Here are the minimum direct gap and density of 13 crystals that contain tellurium. None of these values is taken from experiment: each comes from my own PBEsol calculation in VASP.

```json
[
  {"crystal": "HgPbTe2", "structure": "P3m1", "minimum direct gap (eV)": 0.46, "density (g/cm³)": 6.92},
  {"crystal": "Pb6TeSe5", "structure": "P-6m2", "minimum direct gap (eV)": 0.77, "density (g/cm³)": 6.79},
  {"crystal": "ZnCd3Te4", "structure": "P-4m2", "minimum direct gap (eV)": 0.72, "density (g/cm³)": 5.82},
  {"crystal": "Zn3CdTe4", "structure": "Pm", "minimum direct gap (eV)": 0.96, "density (g/cm³)": 5.77},
  {"crystal": "Zn4Te3O", "structure": "Cm", "minimum direct gap (eV)": 0.92, "density (g/cm³)": 5.65},
  {"crystal": "ZnBe2Cd2Te5", "structure": "R3m", "minimum direct gap (eV)": 1.22, "density (g/cm³)": 5.63},
  {"crystal": "Zn2CdTeSe2", "structure": "P3m1", "minimum direct gap (eV)": 0.50, "density (g/cm³)": 5.60},
  {"crystal": "Ge3TeSeS", "structure": "I4mm", "minimum direct gap (eV)": 0.38, "density (g/cm³)": 5.58},
  {"crystal": "Cs2Te3", "structure": "Cmc2_1", "minimum direct gap (eV)": 0.51, "density (g/cm³)": 5.06},
  {"crystal": "Cs3TeF", "structure": "Pm-3m", "minimum direct gap (eV)": 2.22, "density (g/cm³)": 4.74},
  {"crystal": "Mg3Te2Se", "structure": "C2/m", "minimum direct gap (eV)": 0.56, "density (g/cm³)": 4.72},
  {"crystal": "Sr3GeTe", "structure": "P3m1", "minimum direct gap (eV)": 0.40, "density (g/cm³)": 4.36},
  {"crystal": "Al2TeSe2", "structure": "P1", "minimum direct gap (eV)": 2.02, "density (g/cm³)": 4.19}
]
```

The minimum direct gap and the density do not appear to be related in any clear way here. In this table Cs3TeF has the largest minimum direct gap, 2.22 eV, and Ge3TeSeS the smallest, 0.38 eV.